### The elastic constant C44, elastic constant C11, lattice parameter c and bulk modulus of crystals of space group R3m that contain iodine

Using UPET 0.3.1 with PET-OMat-S+D3(BJ), the elastic constant C44, elastic constant C11, lattice parameter c and bulk modulus were calculated for 6 crystals of space group R3m that contain iodine, and the table below gives the values.

\begin{tabular}{lrrrr}
\hline
crystal & C44 (GPa) & C11 (GPa) & c (Å) & bulk modulus (GPa) \\
\hline
Mg2PI & 4.2 & 64.05 & 21.77 & 28.35 \\
LuTlPI & 17.4 & 70.77 & 25.51 & 28.17 \\
Mg2AsI & 5.2 & 58.70 & 21.72 & 25.55 \\
Cd2AsI & 1.5 & 61.46 & 22.53 & 25.57 \\
Cd2PI & 2.0 & 65.13 & 22.55 & 29.22 \\
NiICl & 12.0 & 101.70 & 17.67 & 45.99 \\
\hline
\end{tabular}

Comparing bulk modulus with lattice parameter c across the table reveals no clear pattern. LuTlPI has the largest lattice parameter c in the table, 25.51 Å, and NiICl the smallest lattice parameter c, 17.67 Å.